**Point defects in crystals that contain oxygen: maximum atomic spin moment and density of states near the Fermi level**

The table lists maximum atomic spin moment and density of states near the Fermi level for 7 point defects in crystals that contain oxygen, calculated with LAK in VASP 6.6.1. All crystal structures had first been relaxed with PBEsol.

```
crystal    crystal structure                        defect  max. spin moment of an atom (μB)  DOS within 0.4 eV of the Fermi level (states/eV per atom)
Sr2HfRuO6               I4/m                       16.7% N                              1.77                                                      0.080
Ba2TaFeO6             P4/mmm                       16.7% N                              3.45                                                      0.093
HfTiV2O8                  Pm                      12.5% Cl                              1.65                                                      0.119
Sr2TiRuO6               I4/m                       8.33% F                              1.32                                                      0.192
CrO2                P4_2/mnm   O vacancy, cell of 23 atoms                              2.51                                                      0.282
VO2                 P4_2/mnm   O vacancy, cell of 23 atoms                              1.43                                                      0.344
MnO2                P4_2/mnm  Mn vacancy, cell of 23 atoms                              2.68                                                      0.445
```

Sorting by density of states near the Fermi level leaves the maximum atomic spin moment without a clear pattern. Density of states near the Fermi level ranges from 0.080 states/eV per atom for Sr2HfRuO6 with 16.7% N to 0.445 states/eV per atom for the Mn vacancy in MnO2.